For 15 crystals that contain gallium I computed the band gaps with HSE06 in VASP 6.6.1, and the results are collected in the table below. The crystal structures were relaxed beforehand with PBEsol. The mean atomic mass in the table is not a calculated result but follows directly from the formula.

```
crystal,mean atomic mass (u),band gap (eV)
Cs2GaAgCl6 (P4/mmm),65.61,0.00
GaIn2As2P (Cm),80.03,1.00
AlGaIn2Se6 (P-6m2),80.02,0.00
GaInO3 (R3),46.51,3.29
GaSb (Cmcm),95.74,0.00
Ga2PN (P-4m2),46.11,0.33
TiZnGaIr (F-43m),93.80,0.73
AlGa2As3 (Imm2),65.20,1.85
Sr2TaGaO6 (P4/mbm),52.19,3.08
GaInS3 (R3c),56.14,1.39
Ga5AsP4 (I-4),54.74,2.23
Lu3GaN4 (Pm-3m),81.33,0.00
AlGa2N3 (P6_3mc),34.74,3.84
AlGaIn2As3P (Pm),72.76,1.38
ScGaIn2O6 (P-6m2),44.03,3.53
```

- For Cs2GaAgCl6 and AlGa2As3 the mean atomic mass is practically the same (65.61 u and 65.20 u), whereas the band gap comes out at 0.00 eV and 1.85 eV respectively.
- As a rough rule in this table, the band gap is smaller for crystals whose mean atomic mass is higher, although not every pair follows it.
- This does not hold for AlGa2As3 and Ga2PN: the mean atomic mass of AlGa2As3 is higher (65.20 u compared with 46.11 u), but its band gap is larger, 1.85 eV against 0.33 eV.
- TiZnGaIr and Cs2GaAgCl6 also go against the trend: TiZnGaIr has the higher mean atomic mass (93.80 u against 65.61 u), yet its band gap is larger, at 0.73 eV compared with 0.00 eV for Cs2GaAgCl6.
- Splitting the table, the 3 crystals that contain oxygen come to a mean band gap of 3.30 eV, and the others to 1.06 eV.